**Point defects in crystals that contain zirconium: calculated density of states near the Fermi level and maximum shift of a host atom**

For 14 point defects in crystals that contain zirconium we calculated the density of states near the Fermi level and maximum shift of a host atom with r2SCAN, using VASP 6.6.1. The results are collected in the table below.

```
crystal,crystal structure,defect,DOS within 0.4 eV of the Fermi level (states/eV per atom),max. shift of a host atom (Å)
Zr3N2,R-3c,"Zr interstitial, cell of 31 atoms",0.46,2.25
ZrHfSe4,R-3m,"Se vacancy (next to 1 Hf, 3 Se and 3 Zr), cell of 23 atoms",0.38,0.68
ZrNbO4,P-4m2,"Zr-on-Nb antisite, cell of 24 atoms",0.41,0.28
ZrHf4NbN6,P3m1,"Hf vacancy (site 4 of 4), cell of 35 atoms",0.24,0.24
ZrTa2C3,I4/mmm,"Zr vacancy, cell of 29 atoms",0.25,0.08
Zr2Hf2C3N,R3m,"C vacancy (next to 3 Hf and 3 Zr), cell of 31 atoms",0.20,0.07
Zr2Ga,I4/mcm,"Zr-on-Ga antisite, cell of 24 atoms",0.83,0.07
Zr3TiC4,Pm-3m,"C vacancy (next to 6 Zr), cell of 31 atoms",0.18,0.06
Zr2Ti3N5,C2/m,"Ti-on-Zr antisite, cell of 30 atoms",0.41,0.06
ZrTi3N4,Pm-3m,"Ti-on-Zr antisite, cell of 32 atoms",0.42,0.05
Zr2Fe,I4/mcm,"Fe vacancy, cell of 23 atoms",1.04,0.05
ZrHfCN,P3m1,"C-on-N antisite, cell of 36 atoms",0.29,0.03
ZrNb3B8,P6/mmm,"Zr-on-Nb antisite, cell of 24 atoms",0.27,0.02
ZrHfC2,P4/mmm,"Zr-on-Hf antisite, cell of 32 atoms",0.13,0.02
```

There is no clear connection here between density of states near the Fermi level and maximum shift of a host atom.